### Results for crystals of space group P-3m1: product of resistivity and mean free path, minimum optical phonon frequency, density of states near the Fermi level and basal-plane Drude plasma energy

Listed below are the product of resistivity and mean free path, minimum optical phonon frequency, density of states near the Fermi level and basal-plane Drude plasma energy of 8 crystals of space group P-3m1, each of them calculated at the PBEsol level with VASP 6.6.1.

| crystal | resistivity × mean free path (×10⁻¹⁶ Ω m²) | min. optical phonon at Γ (cm⁻¹) | DOS within 0.2 eV of the Fermi level (states/eV per atom) | basal-plane Drude plasma energy (eV) |
|---|---|---|---|---|
| ZrHf2C3 | 28.9 | 123.07 | 0.145 | 3.37 |
| TaVC2 | 10.0 | 117.14 | 0.564 | 4.01 |
| SrMg2Si2 | 12.7 | 124.88 | 0.919 | 4.34 |
| TaMoC2 | 8.9 | 145.26 | 0.564 | 5.08 |
| Pd2Pb3 | 11.9 | 55.09 | 0.445 | 5.96 |
| In3Au2 | 10.9 | 45.12 | 0.367 | 7.51 |
| Ta2NbC3 | 7.5 | 109.44 | 0.319 | 7.57 |
| InAg | 8.9 | 36.69 | 0.339 | 8.95 |

Of all the crystals listed, TaMoC2 shows the highest minimum optical phonon frequency (145.26 cm⁻¹), while the lowest minimum optical phonon frequency belongs to InAg (36.69 cm⁻¹). Looking across the table, the basal-plane Drude plasma energy is mostly lower where the minimum optical phonon frequency is higher, even if this does not hold for every pair of crystals. TaMoC2 runs against this tendency: its minimum optical phonon frequency of 145.26 cm⁻¹ is higher than that of ZrHf2C3 (123.07 cm⁻¹), yet its basal-plane Drude plasma energy, 5.08 eV, is higher than the 3.37 eV found for ZrHf2C3.